### Crystals of space group P-62m that contain nitrogen compared by density, formation energy and lattice parameter a

The 10 crystals of space group P-62m that contain nitrogen in this table are compared by density, formation energy and lattice parameter a. The calculations used PBEsol and were run in VASP.

| crystal | density (g/cm³) | formation energy (eV/atom) | a (Å) |
|---|---|---|---|
| Sb3Te3N | 6.269 | 0.15 | 7.6525 |
| Zr3HfCr2N6 | 8.412 | -1.29 | 5.2356 |
| NbN | 7.904 | -1.37 | 5.1904 |
| TaN | 14.398 | -1.36 | 5.1840 |
| Nb2RuN3 | 8.752 | -0.48 | 5.1628 |
| TiTaNbN3 | 9.270 | -1.49 | 5.1451 |
| Ta2CrN3 | 11.881 | -1.12 | 5.0584 |
| TaNb4VN6 | 9.239 | -1.35 | 5.0285 |
| VN | 5.958 | -1.22 | 4.8609 |
| TaV5N6 | 8.249 | -1.28 | 4.8249 |

In this set of crystals, lattice parameter a and density appear to be unrelated. The members of the series VN 4.8609 Å, NbN 5.1904 Å, TaN 5.1840 Å differ in a single element, taken from successive periods of one group. Their lattice parameters a go up at some steps and down at others. The lattice parameter a ranges from 4.8249 Å for TaV5N6 to 7.6525 Å for Sb3Te3N.